This section reports calculated values of the effective hole mass and lattice parameter a for 14 crystals of space group P3m1 that contain sulfur. All calculations were carried out in VASP at the rev-vdW-DF2 level.

```
crystal      hole mass (mₑ)  a (Å)
WMoTe2S2               0.94   3.35
ZrHfS4                 0.76   3.64
WMoTe3S                1.10   3.44
Zr3Hf2Se3S7            0.31   3.67
HfPtS4                 1.16   3.58
Al4TeSe2S              0.32   3.80
ZrSeS                  0.30   3.71
W4Se7S                 1.07   3.28
Sn4SeS7                0.53   3.71
WMoSeS3                0.80   3.20
W4Se5S3                0.86   3.25
Hf4Se7S                0.26   3.72
Mo2TeSe2S              1.01   3.32
PbSnS2                 0.23   4.94
```

In general, the effective hole mass is smaller where the lattice parameter a is larger. Against this tendency, HfPtS4 has a larger lattice parameter a than WMoSeS3 (3.58 Å and 3.20 Å) but a larger effective hole mass (1.16 mₑ and 0.80 mₑ). The effective hole mass ranges from 0.23 mₑ for PbSnS2 to 1.16 mₑ for HfPtS4.